## Results for crystals of space group R3m that contain phosphorus: formation energy, volume per atom, minimum direct gap and density

Below are formation energy, volume per atom, minimum direct gap and density for 7 crystals of space group R3m that contain phosphorus, as obtained from calculations with r2SCAN in GPAW.

```
crystal    formation energy (eV/atom)  volume per atom (Å³)  minimum direct gap (eV)  density (g/cm³)
AlGa3SbP3                      -0.428                  22.5                     0.90              4.2
Al2AsP                         -0.687                  21.7                     2.64              3.1
ZnAlPSe                        -0.796                  21.4                     2.65              3.9
AlGa3AsP3                      -0.545                  21.1                     1.68              4.0
InBAsP                          0.201                  19.5                     0.33              4.9
InBP2                           0.061                  18.3                     0.46              4.3
AlGa3P3N                       -0.472                  17.9                     0.55              4.0
```

The largest minimum direct gap in the table belongs to ZnAlPSe (2.65 eV), the smallest to InBAsP (0.33 eV). Crystals with a larger minimum direct gap tend to have a lower formation energy. The tendency does not hold for AlGa3SbP3 compared with AlGa3P3N. With minimum direct gap values of 0.90 eV and 0.55 eV, their formation energies are -0.428 eV/atom and -0.472 eV/atom, so the formation energy of AlGa3SbP3 is higher.